## Longitudinal speed of sound, shear modulus, bulk modulus and Poisson's ratio of crystals of three elements from calculation

We calculated the longitudinal speed of sound, shear modulus, bulk modulus and Poisson's ratio of 14 crystals of three elements with rigid-ion Morse as implemented in LAMMPS, and the table that follows reports the values obtained.

| crystal | structure | longitudinal speed of sound (km/s) | shear modulus (GPa) | bulk modulus (GPa) | Poisson's ratio |
|---|---|---|---|---|---|
| BaLi2O2 | I4_1/amd | 4.5 | 19.64 | 49 | 0.32 |
| CaZn6O7 | Imm2 | 5.7 | 28.52 | 133 | 0.40 |
| SrZn2O3 | Immm | 5.8 | 59.79 | 125 | 0.29 |
| Zn2NiO3 | Imm2 | 5.9 | 36.63 | 149 | 0.39 |
| Ba3Zr2O7 | I4/mmm | 6.0 | 66.70 | 131 | 0.28 |
| ZrZnO3 | R-3 | 6.1 | 48.03 | 148 | 0.35 |
| ZnGeO3 | R-3 | 7.0 | 88.42 | 192 | 0.30 |
| Mg2SnO4 | Pbam | 7.1 | 75.41 | 144 | 0.28 |
| ZnSiO3 | Amm2 | 7.2 | 55.49 | 116 | 0.29 |
| Ti2Sn3O10 | P4_2/mnm | 8.0 | 122.67 | 219 | 0.26 |
| CrFeO3 | R32 | 8.5 | 113.97 | 233 | 0.29 |
| ScAlO3 | Cm | 8.5 | 73.66 | 176 | 0.32 |
| ZrGeO4 | Pmmm | 8.8 | 121.72 | 270 | 0.30 |
| Sc2Si2O7 | C2/m | 9.3 | 84.29 | 174 | 0.29 |

A general tendency emerges from the data, in that a higher shear modulus is usually found in crystals with a higher longitudinal speed of sound. An exception to the trend appears when Sc2Si2O7 is compared with Ti2Sn3O10. The longitudinal speed of sound of Sc2Si2O7, 9.3 km/s, is higher than that of Ti2Sn3O10, 8.0 km/s, and still its shear modulus is lower, 84.29 GPa against 122.67 GPa. The mean longitudinal speed of sound amounts to 6.3 km/s among the 6 crystals that contain zinc and to 7.6 km/s among the remaining ones.